### Calculated mean nearest-neighbour distances of crystals of three elements

Using MACE at the MACE-MPA-0 level, we obtained the mean nearest-neighbour distances of 21 crystals of three elements, as listed below. From the formula alone, the mean atomic mass is fixed, so it is not a computed result.

| crystal | structure | mean atomic mass (u) | mean nearest-neighbour distance (Å) |
|---|---|---|---|
| Si3Sn4Pb9 | P3m1 | 151 | 2.818 |
| In3Sb2As | I-4m2 | 110 | 2.783 |
| MgSiSb2 | Pna2_1 | 74 | 2.664 |
| TaSiGe | P3_212 | 94 | 2.639 |
| Al4Ni3Ag | Cmmm | 49 | 2.544 |
| LiScS2 | P-6m2 | 29 | 2.530 |
| TaCo6Mo | P-6m2 | 79 | 2.496 |
| Al2AsP | Pmc2_1 | 40 | 2.406 |
| Ni3PdSi2 | P-3m1 | 56 | 2.384 |
| In3ClO4 | P4/mmm | 55 | 2.303 |
| ZrWN2 | P-6m2 | 76 | 2.206 |
| Ti3WC4 | Pm-3m | 47 | 2.165 |
| NbVC2 | R-3m | 42 | 2.149 |
| TiMoN2 | Cc | 43 | 2.137 |
| Mg3ZnO4 | R3m | 25 | 2.132 |
| VMoN2 | P-3m1 | 44 | 2.118 |
| MnSnO3 | R-3 | 44 | 2.091 |
| VCo3N | P4/mmm | 48 | 2.004 |
| Zr3SiO8 | Immm | 36 | 1.940 |
| V2AlO4 | spinel | 28 | 1.897 |
| Ca2SiO4 | P6_3mc | 25 | 1.785 |

The mean nearest-neighbour distance ranges from 1.785 Å for Ca2SiO4 to 2.818 Å for Si3Sn4Pb9. With few exceptions, the mean nearest-neighbour distance is larger where the mean atomic mass is higher. One departure from this trend involves VCo3N and LiScS2: although the mean atomic mass of VCo3N is higher (48 u versus 29 u), its mean nearest-neighbour distance, 2.004 Å, is smaller than that of LiScS2, 2.530 Å. Nor does the tendency hold for ZrWN2 and Al4Ni3Ag. Here the mean atomic mass of ZrWN2, 76 u, is higher than the 49 u of Al4Ni3Ag, but the corresponding mean nearest-neighbour distance values are 2.206 Å and 2.544 Å, so the mean nearest-neighbour distance of ZrWN2 is smaller.